For 12 crystals that contain zirconium, the effective electron mass and minimum direct gap were calculated in VASP 6.6.1 at the SCAN level and are listed below. Prior to the calculations, each structure was relaxed with PBEsol.

| crystal | structure | electron mass (mₑ) | minimum direct gap (eV) |
|---|---|---|---|
| ZrGeO4 | P-4m2 | 0.28 | 1.53 |
| Zr5SiN8 | F-43m | 0.30 | 1.28 |
| ZrHf2Pb3O9 | Amm2 | 0.34 | 3.20 |
| KZr2AlO6 | P4/mmm | 0.38 | 0.83 |
| KZr2BiO6 | P4/mmm | 0.46 | 2.91 |
| Mg2ZrTiO6 | P4mm | 0.50 | 3.64 |
| KLaZr2O6 | P4/mmm | 0.58 | 3.79 |
| Zr2HfGeO8 | Amm2 | 0.61 | 3.01 |
| ZrO2 | fluorite | 0.83 | 4.32 |
| La2Zr2O7 | Fd-3m | 1.05 | 4.42 |
| Zr3HfO8 | P2 | 1.54 | 4.92 |
| Y2ZrO5 | C2/c | 2.33 | 4.95 |

At the top of the effective electron mass range sits Y2ZrO5 with 2.33 mₑ. At the bottom is ZrGeO4 with 0.28 mₑ. By and large, minimum direct gap increases along with effective electron mass across these crystals. One exception: KZr2AlO6 has the larger effective electron mass (0.38 mₑ against 0.28 mₑ for ZrGeO4), yet its minimum direct gap (0.83 eV) is smaller than that of ZrGeO4 (1.53 eV).